**Films that contain antimony: calculated ionisation energy and minimum direct gap**

The table gives the ionisation energy and minimum direct gap of 15 films that contain antimony, all of which I computed at the r2SCAN level using VASP.

```
crystal               crystal structure    film  ionisation energy (eV)  minimum direct gap (eV)
Na3Sb(110)                        Fm-3m   8.0 Å                    3.63                     0.46
Ga3In3Sb2As4(010)                    Cm  19.2 Å                    4.73                     0.54
Al2Ga3SbAs3N3(10-10)               P31m  10.3 Å                    4.78                     0.80
B3SbAs2(010)                       Imm2  10.5 Å                    4.85                     1.44
AlIn2Sb3(010)                      Imm2   6.8 Å                    4.89                     1.01
BSb(110)                    zinc blende   3.7 Å                    5.03                     1.92
Ga4SbAsP2(11-20)                    R3m  10.2 Å                    5.05                     1.11
Al2SbP(11-20)                       R3m  12.4 Å                    5.10                     1.37
In3SbAsP(010)                        Cm   6.6 Å                    5.10                     1.08
InSb(11-20)                    wurtzite   7.0 Å                    5.13                     1.33
Al2GaSb3(11-20)                    P3m1   4.3 Å                    5.26                     1.68
ZnAlSbTe(11-20)                     R3m   8.7 Å                    5.29                     1.98
Ga2InSbAs2(11-20)                  P3m1   4.3 Å                    5.34                     1.84
NaSbO3(11-20)                       R-3  10.7 Å                    7.34                     2.70
RbSbF6(11-20)                       R-3   3.9 Å                   10.01                     6.57
```

I find the highest ionisation energy for RbSbF6(11-20) and the lowest for Na3Sb(110), at 10.01 eV and 3.63 eV respectively. Crystals with a larger minimum direct gap tend to have a higher ionisation energy as well. Compare B3SbAs2(010) and In3SbAsP(010). The minimum direct gap of B3SbAs2(010) is larger (1.44 eV against 1.08 eV), but its ionisation energy is lower (4.85 eV against 5.10 eV), contrary to the tendency.